The table below gives calculated mean nearest-neighbour distance, formation energy and effective hole mass for 6 crystals that contain arsenic, obtained with r2SCAN as implemented in VASP.

| crystal | mean nearest-neighbour distance (Å) | formation energy (eV/atom) | hole mass (mₑ) |
|---|---|---|---|
| Al3Ga3As4P2 (P1) | 2.3981 | -0.57 | 0.23 |
| Al3SbAs2 (C222_1) | 2.4996 | -0.48 | 0.24 |
| AlIn5As5P (Pm) | 2.5656 | -0.42 | 0.10 |
| Al2BAsP2 (I-4m2) | 2.2362 | -0.35 | 0.30 |
| B5As2P3 (R3m) | 1.9769 | -0.32 | 0.26 |
| Al4Sb3As (Amm2) | 2.5767 | -0.32 | 0.22 |

As a rule, though not without exception, a larger effective hole mass is accompanied by a smaller mean nearest-neighbour distance in this set. One counter-example is Al3SbAs2, whose effective hole mass of 0.24 mₑ is larger than the 0.23 mₑ of Al3Ga3As4P2. Even so, its mean nearest-neighbour distance is larger, at 2.4996 Å compared with 2.3981 Å. The largest mean nearest-neighbour distance in the table belongs to Al4Sb3As (2.5767 Å), and the smallest to B5As2P3 (1.9769 Å).